We calculated layer spacing, interlayer binding energy and mean nearest-neighbour distance for 11 sheets that contain selenium. All values come from PET-OMat-S+D3(BJ) calculations carried out in UPET.

| crystal | form | layer spacing (Å) | binding energy of the two layers (J/m²) | mean nearest-neighbour distance (Å) |
|---|---|---|---|---|
| Bi2TeSe2 | turned 180°, Se over Bi | 9.92 | 0.3321 | 2.94 |
| InSbTeSe2 | turned 180°, Te over Se | 10.36 | 0.2446 | 2.84 |
| TiSe2 | parallel, Se over Ti | 6.10 | 0.4529 | 2.56 |
| Sc2CdSe4 | parallel, Se over a deeper Se | 13.06 | 0.3017 | 2.55 |
| HfSe2 | parallel, Se over Se | 6.73 | 0.2467 | 2.67 |
| Sb2Se3 | turned 180°, Se over a deeper Se | 9.56 | 0.3558 | 2.83 |
| WSeS | parallel, Se over a hollow | 6.28 | 0.5333 | 2.45 |
| Al2TeSe | turned 180°, Se over Te | 8.92 | 0.1852 | 2.55 |
| PtSeS | parallel, Se over S | 5.98 | 0.3043 | 2.44 |
| PtSe2 | parallel, Se over Se | 6.05 | 0.3200 | 2.52 |
| HfSeS | turned 180°, Se over S | 6.54 | 0.2463 | 2.58 |

There is a general tendency for a larger mean nearest-neighbour distance to go with a larger layer spacing. The comparison of HfSe2 with Sc2CdSe4 runs against the tendency: the mean nearest-neighbour distance of HfSe2 is larger (2.67 Å against 2.55 Å), whereas its layer spacing is smaller (6.73 Å against 13.06 Å). Likewise, HfSeS has the larger mean nearest-neighbour distance when set against Al2TeSe, at 2.58 Å versus 2.55 Å, while its layer spacing, at 6.54 Å, is smaller than the 8.92 Å of Al2TeSe. Although the mean nearest-neighbour distance of TiSe2 (2.56 Å) is close to that of Sc2CdSe4 (2.55 Å), the two differ noticeably in layer spacing, with 6.10 Å against 13.06 Å.